### The change in volume per atom, density of states near the Fermi level and distance to the site's neighbours of point defects in crystals that contain silicon

Calculations with r2SCAN in the unnamed plane-wave code supplied the change in volume per atom, density of states near the Fermi level and distance to the site's neighbours of the 8 point defects in crystals that contain silicon shown in the table.

| crystal | crystal structure | defect | change in volume (%) | DOS within 0.4 eV of the Fermi level (states/eV per atom) | mean distance to neighbours (Å) |
|---|---|---|---|---|---|
| Co3NiSi8 | Cmmm | Fe-doped, cell of 24 atoms | 0.199 | 0.3 | 2.2937 |
| Co3Ni2Si10 | C2/m | Mn-doped, cell of 30 atoms | 0.479 | 0.3 | 2.3096 |
| TiMoSi | Ima2 | 12.5% Ta | 0.731 | 0.7 | 2.9492 |
| TiSi2 | Fddd | 4.17% Sn, −3% biaxial strain in the (010) plane | 0.915 | 0.3 | 2.7076 |
| Hf5Si3 | P6_3/mcm | Sn-doped, cell of 48 atoms | 1.084 | 0.5 | 2.9596 |
| ZrTiSiGe | Pm | 25% Al | 1.393 | 0.4 | 2.7224 |
| Ti3WSi2Ge2 | Pm | Sb-doped, cell of 32 atoms | 1.903 | 0.5 | 2.8995 |
| Si2Ge3C | Imm2 | 6.67% Bi | 2.815 | 0.1 | 2.5453 |

Sn-doped Hf5Si3 shows the largest distance to the site's neighbours in the table (2.9596 Å), while Fe-doped Co3NiSi8 shows the smallest distance to the site's neighbours (2.2937 Å). Where the density of states near the Fermi level is higher, the distance to the site's neighbours is usually larger too.

Fe-doped Co3NiSi8 has a higher density of states near the Fermi level than Si2Ge3C with 6.67% Bi (0.3 states/eV per atom against 0.1 states/eV per atom), yet its distance to the site's neighbours is smaller, at 2.2937 Å against 2.5453 Å. Averaged over the 4 crystals that contain titanium, the distance to the site's neighbours is 2.8197 Å, compared with 2.5271 Å for the remaining entries.